# Point defects in crystals that contain zinc: distance to the site's neighbours, substitution energy and gap between filled and empty levels

Using the unnamed code with r2SCAN, the distance to the site's neighbours, substitution energy and gap between filled and empty levels were calculated for 9 point defects in crystals that contain zinc. The table below shows what came out.

| crystal | crystal structure | defect | mean distance to neighbours (Å) | substitution energy (eV) | gap between filled and empty levels (eV) |
|---|---|---|---|---|---|
| ZnCd6Se3S4 | R3m | P-doped, cell of 42 atoms | 2.50 | 2.580 | 0.000 |
| MgZn5Te3S3 | Pm | Li-doped, cell of 24 atoms | 2.55 | −0.181 | 0.000 |
| ZnCuAgSnSe4 | I-4 | Ge-doped, cell of 32 atoms | 2.42 | 0.443 | 0.165 |
| ZnO | zinc blende | Cd-doped, cell of 32 atoms | 2.17 | 1.102 | 1.008 |
| ZnS | P6_3mc | Cr-doped, cell of 32 atoms | 2.38 | 1.072 | 0.000 |
| TiZnO3 | R-3 | Hg-doped, cell of 40 atoms | 2.32 | 3.271 | 3.244 |
| ZnSb2O4 | P4_2/mbc | Mn-doped, cell of 28 atoms | 2.15 | −0.691 | 0.997 |
| Zn3Cd3TeSe5 | P3m1 | I-doped, cell of 36 atoms | 2.98 | 1.495 | 0.000 |
| ZnCu2GeS4 | Pmn2_1 | Cl-doped, cell of 32 atoms | 2.53 | 0.642 | 0.372 |

If we pick out the 3 crystals that contain oxygen, their mean gap between filled and empty levels comes to 1.750 eV. The others have a mean gap between filled and empty levels of 0.089 eV. Comparing any two crystals in the table, the one with the larger distance to the site's neighbours will usually have the smaller gap between filled and empty levels. This is a general pattern rather than a rule without exceptions.

Cl-doped ZnCu2GeS4 does not follow this pattern. Its distance to the site's neighbours of 2.53 Å is larger than the 2.38 Å of Cr-doped ZnS, yet its gap between filled and empty levels, 0.372 eV, is larger than that of Cr-doped ZnS (0.000 eV). A second exception appears when we compare Hg-doped TiZnO3 with Mn-doped ZnSb2O4. The distance to the site's neighbours of Hg-doped TiZnO3 is 2.32 Å, against 2.15 Å for Mn-doped ZnSb2O4, yet its gap between filled and empty levels of 3.244 eV is larger than the 0.997 eV of Mn-doped ZnSb2O4.

The defect energies below assume that atoms are exchanged with the pure elements. The defects themselves are neutral.